# Mean nearest-neighbour distance and band gap of crystals that contain gallium

Below are the mean nearest-neighbour distance and band gap of 8 crystals that contain gallium, all computed with OFR2 using VASP.

| crystal | mean nearest-neighbour distance (Å) | band gap (eV) |
|---|---|---|
| BaMgGa3 (I-4m2) | 2.81 | 0.000 |
| GaCo (CsCl type) | 2.45 | 0.000 |
| V2Ga (I4/mmm) | 2.56 | 0.000 |
| AlGaSbAs (R3m) | 2.51 | 0.000 |
| GaN (rock salt) | 2.11 | 0.601 |
| GaN (wurtzite) | 1.95 | 1.837 |
| NbGaO4 (P2/c) | 1.92 | 3.161 |
| Ba2Al3GaO8 (P3) | 1.91 | 3.760 |

Where the band gap is larger, the mean nearest-neighbour distance is usually smaller.